### Computed change in volume per atom, distance to the site's neighbours and maximum atomic spin moment for point defects in crystals that contain carbon

The change in volume per atom, distance to the site's neighbours and maximum atomic spin moment shown here for 6 point defects in crystals that contain carbon were not measured but calculated, with PBE as implemented in the unnamed code.

```json
[
  {"crystal": "TiSiC2", "crystal structure": "R3m", "defect": "P-doped, cell of 48 atoms", "change in volume (%)": 2.024, "mean distance to neighbours (Å)": 2.34, "max. spin moment of an atom (μB)": 0.09},
  {"crystal": "Na2MgC2O6", "crystal structure": "R-3", "defect": "N-doped, cell of 44 atoms", "change in volume (%)": 0.708, "mean distance to neighbours (Å)": 1.31, "max. spin moment of an atom (μB)": 0.34},
  {"crystal": "GeC", "crystal structure": "wurtzite", "defect": "Co-doped, cell of 48 atoms", "change in volume (%)": -0.449, "mean distance to neighbours (Å)": 1.93, "max. spin moment of an atom (μB)": 0.62},
  {"crystal": "TiTaV2C4", "crystal structure": "P2/c", "defect": "25% Cr", "change in volume (%)": -0.404, "mean distance to neighbours (Å)": 2.11, "max. spin moment of an atom (μB)": 1.23},
  {"crystal": "Si3Ge4Sn2C", "crystal structure": "Imm2", "defect": "V-doped, cell of 30 atoms", "change in volume (%)": 0.517, "mean distance to neighbours (Å)": 2.44, "max. spin moment of an atom (μB)": 1.58},
  {"crystal": "Ta3AlC2", "crystal structure": "P6_3/mmc", "defect": "25% Fe", "change in volume (%)": -1.107, "mean distance to neighbours (Å)": 2.88, "max. spin moment of an atom (μB)": 1.70}
]
```

Of the crystals in the table, Ta3AlC2 with 25% Fe had the largest maximum atomic spin moment, at 1.70 μB, and P-doped TiSiC2 the smallest, at 0.09 μB. On the whole, the maximum atomic spin moment decreased as the change in volume per atom increased, so that crystals with a larger change in volume per atom mostly had a smaller maximum atomic spin moment. This did not hold for V-doped Si3Ge4Sn2C and Co-doped GeC. The change in volume per atom of V-doped Si3Ge4Sn2C, 0.517 %, exceeded that of Co-doped GeC, -0.449 %, but the maximum atomic spin moment of V-doped Si3Ge4Sn2C was larger, at 1.58 μB against 0.62 μB.